### Crystals that contain sulfur: bulk modulus, longitudinal speed of sound and transverse speed of sound

Below are 9 crystals that contain sulfur. The bulk modulus, longitudinal speed of sound and transverse speed of sound in the table come from Stillinger-Weber calculations run in LAMMPS 22 Jul 2025. The calculations do not produce the mean atomic mass. It is taken from the formula.

```
crystal      structure  bulk modulus (GPa)  longitudinal speed of sound (km/s)  mean atomic mass (u)  transverse speed of sound (km/s)
CdZnS2             R3m               79.17                               5.365                  60.5                              2.91
Zn5CdSeS5         P3m1               81.05                               5.267                  56.5                              2.67
ZnCd9Hg2S12         Cm               63.37                               4.634                  77.6                              2.66
Zn4Cd4Te5S3       P3m1               59.90                               4.101                  90.3                              2.11
Cd4Te2SeS         Pmm2               48.16                               3.803                 102.0                              2.11
Cd4Te2SeS          R3m               48.17                               3.798                 102.0                              2.11
Cd4Hg2Se5S        P3m1               54.15                               3.751                 106.5                              2.07
Cd4HgTe4S         Imm2               46.63                               3.448                 119.3                              1.81
Hg2SeS          Pmn2_1               59.49                               3.314                 128.1                              1.63
```

There is a tendency for the transverse speed of sound to be higher where the longitudinal speed of sound is higher. The longitudinal speed of sound ranges from 3.314 km/s for Hg2SeS up to 5.365 km/s for CdZnS2. Of these crystals, 4 contain zinc. Their mean longitudinal speed of sound is 4.842 km/s, while the others have a mean of 3.623 km/s.